Logged here are 15 films that contain nickel with their net spin moment per atom and density of states near the Fermi level, computed at the PBEsol level using GPAW.

\begin{tabular}{lrrrr}
\hline
crystal & crystal structure & film & net moment per atom (μB) & DOS within 0.2 eV of the Fermi level (states/eV per atom) \\
\hline
Fe3Co2Ni(110) & P4/mmm & 4.0 Å & 2.1 & 0.7 \\
MnFeNi2(110) & Pmmm & 6.0 Å & 1.8 & 1.2 \\
MnCoNiPt(110) & Pmm2 & 4.3 Å & 1.7 & 1.3 \\
Fe2Ni3Pt(110) & P4/mmm & 7.3 Å & 1.3 & 1.1 \\
FeNi2Ru(001) & – & 8 Å, Ru at the surface & 1.1 & 1.3 \\
Co2Ni3(111) & – & 10 Å, Co at the surface & 1.1 & 1.3 \\
Co2NiCu(100) & I4/mmm & 6.9 Å & 1.0 & 1.3 \\
CoNiPt(11-20) & P3m1 & 5.2 Å & 1.0 & 1.2 \\
FeNi2Cu(001) & – & 9 Å, Cu at the surface & 0.9 & 0.9 \\
CoNi4(001) & C2/m & 10.5 Å & 0.9 & 1.5 \\
Fe3NiP2(100) & Pmn2\_1 & 5.3 Å & 0.8 & 0.9 \\
Ni2Rh3(001) & – & 9 Å, Ni at the surface & 0.4 & 1.5 \\
Ni3Au2(111) & – & 10 Å, Au at the surface & 0.4 & 1.2 \\
Ni2Cu2Ru(001) & C2/m & 12.2 Å & 0.3 & 1.2 \\
NiSnTe2(001) & – & 13 Å, Ni at the surface & 0.2 & 0.8 \\
\hline
\end{tabular}

As far as this table goes, knowing the net spin moment per atom of a crystal tells one little about its density of states near the Fermi level. Splitting the table, the 6 crystals that contain iron average 1.3 μB in net spin moment per atom, and the rest average 0.8 μB.